Elastic constant C44, lattice parameter a and c-axis lattice thermal conductivity at 300 K of crystals of space group P3m1 that contain arsenic

Each row is one of 6 crystals of space group P3m1 that contain arsenic, and the columns give its elastic constant C44, lattice parameter a and c-axis lattice thermal conductivity at 300 K as calculated with PBEsol using GPAW.

```
crystal,C44 (GPa),a (Å),c-axis lattice thermal conductivity at 300 K (W/(m K))
Al2BAs3,40.0,3.8022,24.37
Al2AsP,33.1,3.9371,34.82
Al3As2P,36.3,3.9697,37.29
GaAlAs2,31.7,4.0113,27.62
AlInAsP,27.6,4.0627,26.96
Al2InAs3,30.2,4.1105,12.61
```

Compare the elastic constant C44 and lattice parameter a columns: a higher elastic constant C44 tends to go with a smaller lattice parameter a. An exception is Al3As2P: its elastic constant C44 is higher than that of Al2AsP (36.3 GPa against 33.1 GPa), yet its lattice parameter a is larger (3.9697 Å against 3.9371 Å).